Below you find the density of states near the Fermi level and surface energy of 10 films with (110) faces that contain mercury. None of these values were measured. They were calculated with PBEsol in VASP.

\begin{tabular}{lrrrr}
\hline
crystal & crystal structure & film & DOS within 0.2 eV of the Fermi level (states/eV per atom) & surface energy (J/m²) \\
\hline
HgRu2Si(110) & P4/mmm & 4.1 Å & 1.72 & 1.940 \\
Ti2HgSn(110) & Pmmm & 7.3 Å & 1.32 & 1.252 \\
YHg(110) & CsCl type & 15.6 Å & 1.16 & 1.035 \\
HgPtSn(110) & half-Heusler & 6.8 Å & 0.60 & 0.847 \\
NaScCdHg(110) & P4mm & 4.9 Å & 0.98 & 0.716 \\
LiHg(110) & CsCl type & 11.5 Å & 0.39 & 0.641 \\
BaHg(110) & CsCl type & 17.3 Å & 0.82 & 0.498 \\
Na2HgSn(110) & F-43m & 7.6 Å & 0.33 & 0.388 \\
KHg2(110) & Imma & 4.3 Å & 0.57 & 0.331 \\
Hg(110) & I4/mmm & 13.4 Å & 0.24 & 0.265 \\
\hline
\end{tabular}

The density of states near the Fermi level and the surface energy tend to move together. Where the density of states near the Fermi level is higher, the surface energy is usually higher too. A few crystals may not follow this. The trend has exceptions, and NaScCdHg(110) and HgPtSn(110) are one example. NaScCdHg(110) has a higher density of states near the Fermi level than HgPtSn(110) (0.98 states/eV per atom versus 0.60 states/eV per atom). Still, the surface energy of NaScCdHg(110) is lower (0.716 J/m² versus 0.847 J/m²).